Computed change in volume per atom, distance to the site's neighbours and maximum gap near the Fermi level, point defects in crystals that contain scandium

Below are calculated values of change in volume per atom, distance to the site's neighbours and maximum gap near the Fermi level for 13 point defects in crystals that contain scandium. All calculations used PBEsol in the unnamed plane-wave code.

```
crystal     crystal structure                      defect  change in volume (%)  mean distance to neighbours (Å)  max. gap near the Fermi level (eV)
ScV2AgO7                   C2  Mo-doped, cell of 33 atoms                  0.17                             1.82                                 1.6
YScInN3                  P3m1  La-doped, cell of 36 atoms                  1.51                             2.45                                 0.9
Sc2InN3                 P-3m1  Sn-doped, cell of 48 atoms                 −0.21                             2.24                                 0.7
ScNbO4                   P2/c                     12.5% V                 −1.05                             1.92                                 2.7
Sc3Zn2InO8                 Cm  Ti-doped, cell of 28 atoms                 −1.14                             1.91                                 2.3
ScIn3S6                    R3  Ga-doped, cell of 40 atoms                 −1.12                             2.51                                 1.4
Y2Sc4O9                    R3                     11.1% N                  0.65                             2.35                                 2.4
Y2ScGaN4                  R3m  Pb-doped, cell of 32 atoms                  2.29                             2.32                                 0.5
ScGaO3                    R3c                    12.5% Sn                  1.40                             2.18                                 3.0
ScInN2                   C2/m   O-doped, cell of 32 atoms                  0.12                             2.33                                 1.5
Sc2AlInO6                  R3  Sn-doped, cell of 40 atoms                  1.16                             2.22                                 2.6
Sc2S3                    Fddd  Se-doped, cell of 40 atoms                  0.47                             2.65                                 0.8
YSc2Ga2N5                R-3m  Cd-doped, cell of 30 atoms                  2.22                             2.33                                 1.1
```

In this table, the change in volume per atom and the maximum gap near the Fermi level show no clear relation.